With Quantum ESPRESSO 7.5, the density of states near the Fermi level and substitution energy were computed at the PBEsol level for 14 point defects in crystals that contain titanium, which are collected in the following table.

| crystal | crystal structure | defect | DOS within 0.4 eV of the Fermi level (states/eV per atom) | substitution energy (eV) |
|---|---|---|---|---|
| Ti4C3 | R-3m | Cd-doped, cell of 28 atoms | 0.6 | 2.96 |
| Ti2MoCN2 | P-6m2 | P-doped, cell of 24 atoms | 0.6 | 2.46 |
| TiB2 | P6/mmm | W-doped, cell of 24 atoms | 0.2 | 2.16 |
| TiTaAl4 | Amm2 | Pb-doped, cell of 36 atoms | 0.5 | 2.06 |
| HfTiN2 | P4/mmm | C-doped, +2% biaxial strain in the (001) plane, cell of 32 atoms | 0.4 | 1.66 |
| Hf2TiN3 | Immm | C-doped, cell of 30 atoms | 0.4 | 1.65 |
| LiTiO2 | R-3m | Al-doped, cell of 28 atoms | 0.3 | 0.75 |
| TiNbAl6 | Cmmm | V-doped, cell of 32 atoms | 0.3 | 0.63 |
| HfTiN | Cmmm | Zr-doped, cell of 24 atoms | 0.5 | 0.03 |
| TiSi2 | Fddd | Nb-doped, cell of 36 atoms | 0.3 | −0.01 |
| TiNbO4 | Pmma | Zr-doped, cell of 24 atoms | 0.6 | −0.36 |
| TiMoN2 | P6_3/mmc | Nb-doped, cell of 32 atoms | 0.4 | −1.35 |
| Ti8CN3 | P-4m2 | O-doped, cell of 24 atoms | 0.5 | −1.52 |
| TiAl3Cu | P3m1 | Rh-doped, cell of 30 atoms | 0.6 | −1.67 |

From these values, no systematic dependence of the substitution energy on the density of states near the Fermi level can be identified. Of all entries, Cd-doped Ti4C3 has the highest substitution energy, at 2.96 eV, and Rh-doped TiAl3Cu the lowest, at −1.67 eV.